None of the numbers below were measured. The elastic constant C33 and formation energy of these 12 crystals that contain titanium were calculated with PET-OMat-S in UPET.

| crystal | C33 (GPa) | formation energy (eV/atom) |
|---|---|---|
| TiMoN2 (P312) | 657 | −1.0093 |
| Zr2TiMoN4 (P3m1) | 559 | −1.1494 |
| Hf2Ti2NbN5 (R3m) | 407 | −1.6116 |
| Ti2NbRu3 (P4/mmm) | 329 | −0.5595 |
| Ti5VC4 (P-3m1) | 329 | −0.6694 |
| TiNbAl2Co4 (P4/mmm) | 320 | −0.5264 |
| TiSiC2 (P-4m2) | 287 | −0.0447 |
| Ti3Ta3SiGe2 (P-62m) | 231 | −0.5454 |
| HfTiGe (P4/nmm) | 212 | −0.3965 |
| Ti2Al3Co3 (R3m) | 202 | 0.0270 |
| TiCu (WC type) | 200 | 0.0927 |
| LiTi2 (P6_3/mmc) | 132 | 0.3640 |

The elastic constant C33 generally moves against the formation energy. Crystals with a higher formation energy mostly show a lower elastic constant C33, even if not all of them do. Compare TiMoN2 with Hf2Ti2NbN5. TiMoN2 has a higher formation energy, −1.0093 eV/atom against −1.6116 eV/atom, and still its elastic constant C33, at 657 GPa, is higher than that of Hf2Ti2NbN5, at 407 GPa. Of all the crystals here, TiMoN2 has the highest elastic constant C33 (657 GPa) and LiTi2 the lowest (132 GPa). Among the 3 crystals that contain nitrogen, the mean elastic constant C33 is 541 GPa. The remaining crystals average 249 GPa.